**Crystals that contain sulfur compared by mean nearest-neighbour distance and band gap**

Using the unnamed code with r2SCAN, we obtained the mean nearest-neighbour distance and band gap of 16 crystals that contain sulfur, listed in the table below.

| crystal | mean nearest-neighbour distance (Å) | band gap (eV) |
|---|---|---|
| Lu2NiSiS6 (P4/mmm) | 2.39 | 0.0 |
| MgZn4S5 (R3m) | 2.34 | 2.8 |
| ZrHfSi2SeS (Imm2) | 2.63 | 0.0 |
| SnS (Pnma) | 2.63 | 1.2 |
| GaTlCu2S4 (I-42m) | 2.34 | 0.0 |
| AlWS4 (Cmmm) | 2.35 | 0.0 |
| LuS2 (P4/nmm) | 2.75 | 0.0 |
| LaLuS3 (Pnma) | 2.69 | 2.6 |
| Zn3CdS4 (P3m1) | 2.35 | 2.1 |
| RbYb2TlSe2S2 (R3m) | 2.90 | 0.0 |
| Ca3SiS (P3m1) | 2.89 | 1.1 |
| Th2P2SeS (P4mm) | 2.93 | 0.0 |
| BeCuS2 (P-4m2) | 2.14 | 0.0 |
| CaMg2S3 (P-3m1) | 2.66 | 3.3 |
| Sn3PbSeS3 (Pm-3m) | 2.95 | 0.0 |
| Co3Ni3Sn4S4 (Cm) | 2.30 | 0.0 |

Of all entries, Sn3PbSeS3 has the largest mean nearest-neighbour distance, 2.95 Å, and BeCuS2 the smallest, 2.14 Å. In these data, the mean nearest-neighbour distance does not follow the band gap in any clear way.

A calculation of this kind does not establish that a crystal can be made. Several of the crystals listed exist only on paper.